### Computed mean nearest-neighbour distance, density and minimum optical phonon frequency of crystals that contain gold

What you see in the table are the mean nearest-neighbour distance, density and minimum optical phonon frequency of 10 crystals that contain gold, calculated with PET-MAD-S 1.6 using UPET.

```
crystal	mean nearest-neighbour distance (Å)	density (g/cm³)	min. optical phonon at Γ (cm⁻¹)
VAuO3 (R-3)	1.88	8.1	45.59
In2CuAuS4 (I-4)	2.38	5.7	-41.58
In4Au3P7 (R3m)	2.46	6.4	19.35
LuAuSeS (I4_1md)	2.69	8.9	-31.44
CuAu2Pt3 (C2/m)	2.70	18.7	56.08
Li3AuBr4 (I4/mmm)	2.71	5.0	-43.57
ScAuSe2 (I4_1/amd)	2.72	7.4	-45.83
Zn2Au3 (R-3m)	2.72	14.5	28.76
InAuSe2 (R3m)	2.79	8.5	-36.81
Cd2Au (I4/mcm)	2.84	11.3	48.75
```

- The minimum optical phonon frequency spans from -45.83 cm⁻¹ for ScAuSe2 up to 56.08 cm⁻¹ for CuAu2Pt3.
- Roughly speaking, the crystals that have the higher minimum optical phonon frequency are also the ones with the higher density, though there are exceptions.
- VAuO3 and LuAuSeS go against the trend. VAuO3 has the higher minimum optical phonon frequency of the two (45.59 cm⁻¹ versus -31.44 cm⁻¹), but its density of 8.1 g/cm³ is lower than the 8.9 g/cm³ we get for LuAuSeS.
- In2CuAuS4 and ScAuSe2 break the pattern too. In2CuAuS4 has the higher minimum optical phonon frequency of the two (-41.58 cm⁻¹ against -45.83 cm⁻¹), but its density of 5.7 g/cm³ is lower than the 7.4 g/cm³ of ScAuSe2.
- For the 3 crystals that contain selenium, the minimum optical phonon frequency averages -38.03 cm⁻¹, compared with 16.20 cm⁻¹ for the remaining ones.

The negative numbers in the frequency column aren't really negative. They stand for imaginary frequencies, and an imaginary frequency tells you the structure is not stable as it is built here.